# Table of crystals that contain phosphorus with densities

Below are 8 crystals that contain phosphorus. The columns give their densities. These values come from r2SCAN calculations in the unnamed plane-wave code. The mean atomic mass does not come from the calculations. The formula fixes it.

\begin{tabular}{lrrr}
\hline
crystal & structure & mean atomic mass (u) & density (g/cm³) \\
\hline
BP & I-4m2 & 21 & 3.0 \\
AlPO3 & R-3c & 21 & 3.7 \\
CdP2C & P-4m2 & 47 & 4.7 \\
CdSiP2 & I-42d & 51 & 4.0 \\
NbP & P4/nmm & 62 & 6.3 \\
LuScP2 & R-3m & 70 & 5.9 \\
Ga4Sb3P & P3m1 & 84 & 5.3 \\
BiP & rock salt & 120 & 8.1 \\
\hline
\end{tabular}

The density ranges from 3.0 g/cm³ to 8.1 g/cm³. The low end is BP. The high end is BiP. Crystals with a higher mean atomic mass mostly have a higher density as well. This is a tendency, not a strict rule. An exception: Ga4Sb3P has a mean atomic mass of 84 u, above the 62 u of NbP. Its density, 5.3 g/cm³, is lower than the 6.3 g/cm³ of NbP. Why is Ga4Sb3P less dense than NbP despite its heavier atoms? The answer is the volume per atom. It is 26.6 Å³ for Ga4Sb3P and 16.3 Å³ for NbP. Density is the mean atomic mass over this volume. The volume difference is the whole reason.